Overview of the density of states near the Fermi level, lattice parameter a, density and formation energy of crystals of space group P-6

For 13 crystals of space group P-6, I calculated the density of states near the Fermi level, lattice parameter a, density and formation energy with r2SCAN as implemented in the unnamed code. The results are collected in the following table.

| crystal | DOS within 0.2 eV of the Fermi level (states/eV per atom) | a (Å) | density (g/cm³) | formation energy (eV/atom) |
|---|---|---|---|---|
| Ba2CuTe3 | 0.960 | 8.06 | 4.106 | −0.99 |
| Ba2CuSe3 | 0.997 | 7.51 | 4.036 | −1.23 |
| Ba2CuS3 | 1.024 | 7.20 | 3.463 | −1.32 |
| Pt6SiGe2 | 0.193 | 6.64 | 16.310 | −0.45 |
| Ta3Co3SiGe2 | 0.640 | 6.22 | 12.078 | −0.37 |
| Ti3Ni3SiGe2 | 0.564 | 6.15 | 6.754 | −0.72 |
| Ti3Co3SiGe2 | 0.692 | 6.05 | 6.891 | −0.61 |
| TaWMoP3 | 0.301 | 5.67 | 10.301 | −0.72 |
| TaReMoP3 | 0.333 | 5.65 | 10.497 | −0.66 |
| Ta2MoN3 | 0.411 | 5.18 | 12.338 | −0.95 |
| ZrTaVN3 | 0.355 | 5.17 | 9.148 | −1.28 |
| HfTaVN3 | 0.316 | 5.15 | 11.407 | −1.27 |
| TaNbVN3 | 0.228 | 5.11 | 9.529 | −1.25 |

The density of states near the Fermi level and the density mostly move in opposite directions in this table: a higher density of states near the Fermi level usually goes with a lower density. For Ta2MoN3 and TaNbVN3, the trend is reversed: Ta2MoN3 has the higher density of states near the Fermi level of the two (0.411 states/eV per atom and 0.228 states/eV per atom), but the density of Ta2MoN3 (12.338 g/cm³) is higher than that of TaNbVN3 (9.529 g/cm³).

Replacing one element by the elements below it in the same group lowers the density of states near the Fermi level at every step, as the series Ba2CuS3 1.024 states/eV per atom, Ba2CuSe3 0.997 states/eV per atom, Ba2CuTe3 0.960 states/eV per atom shows. Of the crystals in the table, 3 contain barium. Their mean density of states near the Fermi level is 0.994 states/eV per atom, while that of the others is 0.403 states/eV per atom. Of the crystals in the table, Ba2CuS3 has the highest density of states near the Fermi level (1.024 states/eV per atom) and Pt6SiGe2 the lowest (0.193 states/eV per atom).